Exercise on films that contain tungsten: work function and mean nearest-neighbour distance

The table below lists the work function and mean nearest-neighbour distance of 7 films that contain tungsten, all calculated with r2SCAN in the unnamed code.

| crystal | crystal structure | film | work function (eV) | mean nearest-neighbour distance (Å) |
|---|---|---|---|---|
| In3W2(110) | – | 13 Å, W at the surface | 5.17 | 2.8600 |
| PtW3Si3Ge2(110) | – | 14 Å, Pt at the surface | 5.01 | 2.6004 |
| Ta4WMo5(110) | P4/mmm | 9.0 Å | 4.59 | 2.7066 |
| TaWSi4(010) | Cmmm | 11.9 Å | 4.36 | 2.5560 |
| W2MoSi6(001) | C222 | 19.8 Å | 4.16 | 2.5175 |
| Zr3RuW2Si3(010) | – | 12 Å, Si at the surface | 3.91 | 2.5907 |
| ThWB4(010) | Cmmm | 4.8 Å | 3.19 | 2.0527 |

Of the crystals in the table, In3W2(110) has the largest mean nearest-neighbour distance, 2.8600 Å, and ThWB4(010) has the smallest, 2.0527 Å. In most cases, the crystal with the larger work function also has the larger mean nearest-neighbour distance. The tendency does not hold for PtW3Si3Ge2(110) and Ta4WMo5(110). The work function of PtW3Si3Ge2(110) is larger, 5.01 eV against 4.59 eV, but its mean nearest-neighbour distance, 2.6004 Å, is smaller than that of Ta4WMo5(110), 2.7066 Å.